## Distance to the site's neighbours and substitution energy of lithium-doped crystals

Below are 16 lithium-doped crystals. For each one the table gives the distance to the site's neighbours and substitution energy, as calculated with PBEsol in VASP.

| crystal | crystal structure | defect | mean distance to neighbours (Å) | substitution energy (eV) |
|---|---|---|---|---|
| Cu3Ag2Se4 | P-43m | Li-doped, cell of 36 atoms | 2.339 | -2.42 |
| Ba2CuHgO4 | P4/mmm | Li-doped, cell of 32 atoms | 2.020 | -2.02 |
| SnC | R-3m | Li-doped, cell of 28 atoms | 2.240 | -0.54 |
| AlCoAg | P3m1 | Li-doped, cell of 27 atoms | 2.769 | -0.50 |
| Al2CuAg | P4mm | Li-doped, cell of 32 atoms | 2.770 | -0.47 |
| NaHO | Pbcm | Li-doped, cell of 24 atoms | 2.406 | -0.35 |
| ZnO | rock salt | Li-doped, cell of 32 atoms | 2.168 | -0.32 |
| CdTe | zinc blende | Li-doped, cell of 32 atoms | 2.704 | -0.15 |
| NaLaO2 | R-3m | Li-doped, cell of 28 atoms | 2.550 | -0.09 |
| Zn2Cd2SeS3 | P3m1 | Li-doped, cell of 32 atoms | 2.419 | -0.03 |
| CaMg2Bi2 | P-3m1 | Li-doped, cell of 30 atoms | 2.906 | 0.05 |
| CaCdAu2 | Heusler | Li-doped, cell of 32 atoms | 3.029 | 0.27 |
| MgScB4 | Pmmm | Li-doped, cell of 24 atoms | 2.486 | 0.38 |
| Sc | hcp | Li-doped, cell of 36 atoms | 3.231 | 0.70 |
| MgSiO3 | R-3 | Li-doped, cell of 40 atoms | 2.144 | 3.47 |
| MgTiAl2O6 | P-3m1 | Li-doped, cell of 40 atoms | 2.100 | 4.04 |

No clear pattern connects substitution energy with distance to the site's neighbours across the table. For distance to the site's neighbours, the extremes are Li-doped Sc (3.231 Å), with the largest value, and Li-doped Ba2CuHgO4 (2.020 Å), with the smallest value. On average, the distance to the site's neighbours is 2.231 Å for the 6 crystals that contain oxygen, and 2.689 Å for the others.